**Calculated values: volume per atom, formation energy and density of crystals of space group Fmm2**

For 11 crystals of space group Fmm2, the table gives the volume per atom, formation energy and density as calculated with PBE in VASP. The mean atomic mass is not computed but derived from the chemical formula.

| crystal | volume per atom (Å³) | mean atomic mass (u) | formation energy (eV/atom) | density (g/cm³) |
|---|---|---|---|---|
| Ta2V2CN3 | 10.03 | 64.73 | −0.88 | 10.716 |
| CdRh2Ge3 | 17.05 | 89.35 | −0.23 | 8.701 |
| Li5CdAg6Sn4 | 18.90 | 79.32 | −0.22 | 6.968 |
| Cu2PbP2Cl2 | 23.45 | 66.73 | −0.24 | 4.725 |
| In2B2AsP3 | 18.72 | 52.39 | 0.10 | 4.647 |
| AlGa3Sb2P2 | 25.16 | 67.70 | −0.24 | 4.468 |
| Cu2SnP2Cl2 | 22.74 | 54.09 | −0.20 | 3.951 |
| Cu2GeP2Cl2 | 21.14 | 47.51 | −0.12 | 3.731 |
| K2Na2Pb2P3N | 29.66 | 64.55 | 0.09 | 3.614 |
| Rb2SnBr3Cl3 | 34.36 | 70.63 | −1.41 | 3.414 |
| K2Sr8Si3S5 | 30.65 | 56.87 | −0.98 | 3.081 |

In general, the volume per atom is smaller for crystals whose density is higher. Cu2PbP2Cl2 runs against this tendency: its density is higher than that of Cu2GeP2Cl2 (4.725 g/cm³ vs. 3.731 g/cm³), but its volume per atom is larger (23.45 Å³ vs. 21.14 Å³). The higher density of Cu2PbP2Cl2 relative to Cu2GeP2Cl2, despite a larger volume per atom, follows from its heavier atoms: the mean atomic mass is 66.73 u for Cu2PbP2Cl2 and 47.51 u for Cu2GeP2Cl2. For Cu2GeP2Cl2 3.731 g/cm³, Cu2SnP2Cl2 3.951 g/cm³, Cu2PbP2Cl2 4.725 g/cm³, where only one element changes down a group, each step increases the density. The density ranges from 3.081 g/cm³ for K2Sr8Si3S5 to 10.716 g/cm³ for Ta2V2CN3. The mean density is 4.189 g/cm³ for the 6 crystals that contain phosphorus and 6.576 g/cm³ for the others.

PBE tends to give slightly larger volumes than measured, and correspondingly slightly low densities.